Here we compare 10 crystals of space group R-3m that contain oxygen. We calculate their band gaps with PBE, using FLEUR. The calculations start from crystal structures that PBEsol has already relaxed. Unlike the other columns, the mean atomic mass is not a calculated result but follows from the formula.

| crystal | mean atomic mass (u) | band gap (eV) |
|---|---|---|
| NaSbO2 | 44.19 | 0.23 |
| ZrHfO4 | 55.62 | 3.48 |
| LiCu3O2 | 38.26 | 1.26 |
| Mg3Zn2O5 | 28.37 | 2.47 |
| AgAu3O2 | 121.80 | 0.83 |
| RhAgO2 | 60.69 | 0.48 |
| AuSbO2 | 87.68 | 0.00 |
| NaInO2 | 42.45 | 2.09 |
| Hf2BO | 95.95 | 0.00 |
| ScZn2Al3O8 | 27.48 | 3.67 |

The band gap and the mean atomic mass mostly move in opposite directions in this table. ZrHfO4 and LiCu3O2 break the tendency. The band gap is larger for ZrHfO4 (3.48 eV, against 1.26 eV), while the mean atomic mass is higher for ZrHfO4 (55.62 u, against 38.26 u).